### Films that contain antimony: surface energy, mean nearest-neighbour distance, minimum direct gap and electron affinity

This table holds surface energy, mean nearest-neighbour distance, minimum direct gap and electron affinity for 14 films that contain antimony, each obtained from LDA calculations run in VASP 6.6.1.

| crystal | crystal structure | film | surface energy (J/m²) | mean nearest-neighbour distance (Å) | minimum direct gap (eV) | electron affinity (eV) |
|---|---|---|---|---|---|---|
| BaCa2Sb2(11-20) | P-3m1 | 10.2 Å | 0.7 | 3.121 | 1.204 | 2.836 |
| SrLiSb(010) | Pnma | 4.7 Å | 0.7 | 2.861 | 0.716 | 2.770 |
| InSb(110) | zinc blende | 13.7 Å | 0.5 | 2.788 | 0.512 | 4.183 |
| CdSb(010) | Pbca | 4.1 Å | 0.4 | 2.738 | 1.171 | 3.841 |
| ZnCdSb3I(010) | Cc | 5.0 Å | 0.4 | 2.668 | 0.925 | 3.690 |
| GaInSb2(11-20) | P3m1 | 8.8 Å | 0.5 | 2.657 | 1.111 | 4.077 |
| Sb4Te3Se3(010) | Cm | 4.1 Å | 0.3 | 2.631 | 1.239 | 3.813 |
| AlGa2Sb3(11-20) | P3m1 | 8.6 Å | 0.7 | 2.622 | 1.014 | 4.277 |
| AlIn2SbAs2(010) | Imm2 | 8.6 Å | 0.7 | 2.574 | 0.700 | 4.229 |
| In2SbP(11-20) | P3m1 | 8.7 Å | 0.5 | 2.572 | 1.070 | 4.074 |
| Al3Sb2As(010) | Imm2 | 12.7 Å | 0.7 | 2.516 | 0.983 | 4.504 |
| Ga3SbAsP(100) | Imm2 | 8.1 Å | 0.7 | 2.406 | 0.591 | 4.293 |
| NaAg2SbS4(100) | I-42m | 9.1 Å | 0.4 | 2.398 | 1.220 | 4.533 |
| Ga3SbP2(11-20) | P3m1 | 4.0 Å | 0.6 | 2.326 | 1.669 | 3.947 |

The mean nearest-neighbour distance and the electron affinity tend to move in opposite directions across the table. Compare AlGa2Sb3(11-20) with Ga3SbP2(11-20): mean nearest-neighbour distance 2.622 Å and 2.326 Å, electron affinity 4.277 eV and 3.947 eV. Here the larger mean nearest-neighbour distance comes with the larger electron affinity. Mean electron affinity: 4.342 eV for the 3 entries that contain arsenic, 3.822 eV for the rest. The electron affinity is largest for NaAg2SbS4(100) at 4.533 eV and smallest for SrLiSb(010) at 2.770 eV.